We consider here 7 crystals that contain nickel, whose densities of states near the Fermi level were computed with mBEEF in VASP and are listed in the table that follows. The geometries used here are those obtained from an earlier relaxation with PBEsol. The mean atomic mass depends only on the formula and is therefore not a calculated quantity.

```json
[
  {"crystal": "CeAl2Ni", "structure": "Cmcm", "DOS within 0.2 eV of the Fermi level (states/eV per atom)": 1.03, "mean atomic mass (u)": 63.2},
  {"crystal": "NdAl2Ni", "structure": "Cmcm", "DOS within 0.2 eV of the Fermi level (states/eV per atom)": 0.85, "mean atomic mass (u)": 64.2},
  {"crystal": "CoNi", "structure": "P4/mmm", "DOS within 0.2 eV of the Fermi level (states/eV per atom)": 0.63, "mean atomic mass (u)": 58.8},
  {"crystal": "FeNi", "structure": "P4/mmm", "DOS within 0.2 eV of the Fermi level (states/eV per atom)": 0.59, "mean atomic mass (u)": 57.3},
  {"crystal": "V2CoNiSi2", "structure": "P-4m2", "DOS within 0.2 eV of the Fermi level (states/eV per atom)": 0.53, "mean atomic mass (u)": 45.9},
  {"crystal": "YAl2Ni", "structure": "Cmcm", "DOS within 0.2 eV of the Fermi level (states/eV per atom)": 0.43, "mean atomic mass (u)": 50.4},
  {"crystal": "Ti3NiS6", "structure": "R-3", "DOS within 0.2 eV of the Fermi level (states/eV per atom)": 0.34, "mean atomic mass (u)": 39.5}
]
```

At 1.03 states/eV per atom, the density of states near the Fermi level of CeAl2Ni is the highest in the table, whereas that of Ti3NiS6, at 0.34 states/eV per atom, is the lowest. There is a general tendency for the mean atomic mass to be higher in those crystals whose density of states near the Fermi level is higher. Compare CeAl2Ni with NdAl2Ni: the density of states near the Fermi level is higher for CeAl2Ni (1.03 states/eV per atom, against 0.85 states/eV per atom), whereas the mean atomic mass is lower (63.2 u, against 64.2 u). The 3 crystals that contain aluminium have a mean density of states near the Fermi level of 0.77 states/eV per atom, the remainder one of 0.52 states/eV per atom.